## A comparison of maximum shift of a host atom, outward shift of the neighbours and defect formation energy among point defects in crystals that contain phosphorus

The table below lists the maximum shift of a host atom, outward shift of the neighbours and defect formation energy of 7 point defects in crystals that contain phosphorus, calculated with PBE in VASP.

```
crystal	crystal structure	defect	max. shift of a host atom (Å)	mean outward shift of neighbours (Å)	defect formation energy (eV)
Ga6AsP5	Pmm2	P vacancy (site 1 of 3), cell of 23 atoms	0.63	-0.16	3.1
Ga3PO7	R3m	O vacancy (2-fold site), cell of 32 atoms	0.49	-0.23	4.0
FePCl	Pmn2_1	P-on-Cl antisite, cell of 24 atoms	0.37	-0.20	0.6
GaInSbP	P3m1	P-on-In antisite, −2.4% biaxial strain in the (0001) plane, cell of 36 atoms	0.28	-0.14	1.9
Ga5InP6	P3m1	In-on-P antisite (site 5 of 6), cell of 36 atoms	0.23	0.20	2.9
GaInP2	P-4m2	Ga-on-P antisite, cell of 32 atoms	0.21	0.05	2.2
YPbPSe	P4/mmm	P-on-Se antisite, cell of 32 atoms	0.12	-0.11	1.2
```

Sorting the table by outward shift of the neighbours shows the maximum shift of a host atom mostly decreasing as the outward shift of the neighbours increases. The rule does not hold for every pair. Although the In-on-P antisite in Ga5InP6 has the larger outward shift of the neighbours (0.20 Å, compared with -0.11 Å for the P-on-Se antisite in YPbPSe), its maximum shift of a host atom of 0.23 Å is larger than the 0.12 Å of the P-on-Se antisite in YPbPSe. At the two ends of the outward shift of the neighbours range stand the In-on-P antisite in Ga5InP6, at the top with 0.20 Å, and the O vacancy in Ga3PO7, at the bottom with -0.23 Å.